Nitrogen-doped crystals and their calculated density of states near the Fermi level and substitution energy

For 17 nitrogen-doped crystals, we calculated the density of states near the Fermi level and substitution energy with PBEsol, using GPAW. The results are collected in the table below.

\begin{tabular}{lrrrr}
\hline
crystal & crystal structure & defect & DOS within 0.4 eV of the Fermi level (states/eV per atom) & substitution energy (eV) \\
\hline
Zr3O & P6\_322 & N-doped, cell of 24 atoms & 0.71 & 1.7 \\
Rh3Pb2S2 & R-3m & N-doped, cell of 28 atoms & 0.47 & 2.3 \\
Hf2HC & R-3m & N-doped, cell of 28 atoms & 0.45 & -1.8 \\
IrO2 & P4\_2/mnm & N-doped, cell of 24 atoms & 0.44 & 1.7 \\
GeC & rock salt & N-doped, cell of 32 atoms & 0.32 & -2.1 \\
Hf2MoSiC4 & P3m1 & N-doped, cell of 32 atoms & 0.30 & -1.8 \\
YSc3B8 & P6/mmm & N-doped, cell of 24 atoms & 0.28 & 0.4 \\
TaSi4C5 & P3m1 & N-doped, cell of 40 atoms & 0.27 & -0.9 \\
RuB2 & Pmmn & N-doped, cell of 24 atoms & 0.27 & 1.3 \\
Si3C & P3m1 & N-doped, cell of 36 atoms & 0.24 & -0.2 \\
Si2GeC & P3m1 & N-doped, cell of 36 atoms & 0.23 & -0.3 \\
Si3GeC2 & I-4m2 & N-doped, cell of 30 atoms & 0.22 & 0.0 \\
Ge7C & P-43m & N-doped, cell of 32 atoms & 0.16 & -0.4 \\
Si3Ge2Sn2C3 & P3m1 & N-doped, cell of 30 atoms & 0.14 & -0.6 \\
Si7C & P-43m & N-doped, cell of 32 atoms & 0.14 & -1.1 \\
SnGeSiC & R3m & N-doped, cell of 28 atoms & 0.13 & -0.7 \\
Ge & diamond & N-doped, cell of 32 atoms & 0.12 & 1.9 \\
\hline
\end{tabular}

The substitution energy ranges from -2.1 eV for N-doped GeC to 2.3 eV for N-doped Rh3Pb2S2. The data give no clear sign that the density of states near the Fermi level depends on the substitution energy.

All defects considered here are neutral. Their energies refer to atoms exchanged with the pure elements.